## Comparing crystals that contain indium by band gaps

This page gives calculated band gaps for 9 crystals that contain indium. The calculations were done in VASP at the SCAN+rVV10 level. We relaxed the structures with r2SCAN first and then ran the calculations on them. Keep in mind that the mean atomic mass is worked out from the formula alone.

```
crystal	structure	band gap (eV)	mean atomic mass (u)
In3Pd2	P-3m1	0.00	111.46
AlInAg2Se4	Pm	0.00	84.18
In4Au	I4_1/a	0.00	131.25
Ga5InSb6	P3m1	0.00	99.50
InCuTe2	I-42d	0.20	108.39
ScIn3C3	P6_3/mmc	0.54	60.78
Ga5InN6	P3m1	1.05	45.62
ZnGa2In2CdO8	Pm	1.29	48.20
ZrIn2F6	C2/m	2.98	48.32
```

Compare ZnGa2In2CdO8 and ZrIn2F6. Their mean atomic masses are close, 48.20 u and 48.32 u, while their band gaps are clearly apart, 1.29 eV and 2.98 eV. On the whole, the mean atomic mass and the band gap move in opposite directions: a higher mean atomic mass tends to come with a smaller band gap. InCuTe2 and AlInAg2Se4 go the other way. Although the mean atomic mass of InCuTe2 (108.39 u) is higher than that of AlInAg2Se4 (84.18 u), the band gap of InCuTe2 (0.20 eV) is larger than that of AlInAg2Se4 (0.00 eV).